## Mean nearest-neighbour distance and minimum direct gap for a set of single layers

This table summarises the mean nearest-neighbour distance and minimum direct gap of 16 single layers. The values are not measured but were calculated with RPBE in GPAW 26.7.0.

| crystal | mean nearest-neighbour distance (Å) | minimum direct gap (eV) |
|---|---|---|
| YClO | 2.527 | 5.20 |
| BN | 1.457 | 4.69 |
| BiClO | 2.610 | 3.33 |
| Al3P2N | 1.983 | 1.82 |
| HfSeO | 2.341 | 1.81 |
| GaClO | 2.342 | 1.48 |
| InSe | 2.704 | 1.36 |
| InTe | 2.881 | 1.26 |
| InSbSe3 | 2.812 | 1.24 |
| MoTeSe | 2.625 | 1.20 |
| ZrSe2 | 2.721 | 1.18 |
| MoTe2 | 2.745 | 1.02 |
| BP | 1.867 | 0.95 |
| BAs | 1.969 | 0.79 |
| GeSeS | 2.511 | 0.76 |
| BSb | 2.163 | 0.36 |

At the extremes of the table are YClO, whose minimum direct gap of 5.20 eV is the largest minimum direct gap listed, and BSb, whose minimum direct gap of 0.36 eV is the smallest minimum direct gap. No clear relation between the mean nearest-neighbour distance and the minimum direct gap is evident in this table.